Values of density of states near the Fermi level and Fermi velocity in crystals of space group Immm

The table lists the density of states near the Fermi level and Fermi velocity of 18 crystals of space group Immm, calculated with PBE in FLEUR. The mean atomic mass follows directly from the composition and is not a calculated quantity.

| crystal | DOS within 0.2 eV of the Fermi level (states/eV per atom) | mean atomic mass (u) | mean Fermi velocity (×10⁵ m/s) |
|---|---|---|---|
| Ni2Pd | 1.67 | 74.60 | 2.4 |
| Ni2Pt | 1.51 | 104.16 | 2.7 |
| AgRu3 | 1.25 | 102.77 | 2.8 |
| AlCo3 | 0.98 | 50.95 | 2.8 |
| AlRu3 | 0.95 | 82.55 | 3.1 |
| VNi2 | 0.89 | 56.11 | 3.3 |
| TiRu3 | 0.98 | 87.77 | 3.4 |
| TiVGe2 | 0.61 | 61.02 | 3.9 |
| PtRu2 | 0.84 | 132.41 | 4.7 |
| InNi2Sb | 0.56 | 88.49 | 4.8 |
| TiNbSi2 | 0.49 | 49.24 | 5.3 |
| InNi2Bi | 0.65 | 110.30 | 5.3 |
| TiTaSi2 | 0.48 | 71.25 | 5.4 |
| IrRu2 | 1.00 | 131.45 | 5.7 |
| Cu2Pt | 0.42 | 107.39 | 6.3 |
| InAgBi2 | 0.48 | 160.16 | 8.1 |
| Al2Cu | 0.36 | 39.17 | 10.5 |
| CdAg2 | 0.30 | 109.38 | 13.0 |

Of all entries, the density of states near the Fermi level is highest for Ni2Pd, at 1.67 states/eV per atom, and lowest for CdAg2, at 0.30 states/eV per atom. Where the density of states near the Fermi level is higher, the Fermi velocity is usually lower. IrRu2 has a higher density of states near the Fermi level than TiVGe2, 1.00 states/eV per atom against 0.61 states/eV per atom, but a higher Fermi velocity, 5.7 ×10⁵ m/s against 3.9 ×10⁵ m/s. This runs against the trend.